Calculated distance to the site's neighbours and change in volume per atom for point defects in crystals that contain tellurium

We calculated the distance to the site's neighbours and change in volume per atom of 10 point defects in crystals that contain tellurium with PET-MAD-S 1.6, using UPET. The table shows the results.

```
crystal,crystal structure,defect,mean distance to neighbours (Å),change in volume (%)
SnTe,rock salt,"N-doped, cell of 32 atoms",2.9407,-0.25
Pb2TeSe,R-3m,"As-doped, cell of 28 atoms",3.0227,-0.43
ZrTe,WC type,"S-doped, cell of 36 atoms",2.7740,-1.41
Cd2Pb3Te5,C2/m,25% In,3.1298,0.62
Hf2Sn2TeS7,Cm,"Sb-doped, cell of 24 atoms",2.6101,0.95
Hg2TeS,R3m,"Au-doped, cell of 28 atoms",2.6120,-1.61
Cd2TeSe,R3m,"Hg-doped, cell of 28 atoms",2.7773,0.11
TaAu3Te2S2,Cmm2,"Mo-doped, −0.8% biaxial strain in the (010) plane, cell of 32 atoms",2.3074,-0.33
HgZnTe2,R3m,25% In,2.8849,1.40
CdPb3Te4,R-3m,"Cu-doped, cell of 32 atoms",2.9745,-1.60
```

Among these crystals, the distance to the site's neighbours is largest for Cd2Pb3Te5 with 25% In (3.1298 Å) and smallest for Mo-doped TaAu3Te2S2 (2.3074 Å). In this table, the change in volume per atom and the distance to the site's neighbours show no clear relation. Taking the 3 crystals that contain sulfur separately, their mean distance to the site's neighbours is 2.5098 Å, compared with 2.9291 Å for the remaining crystals.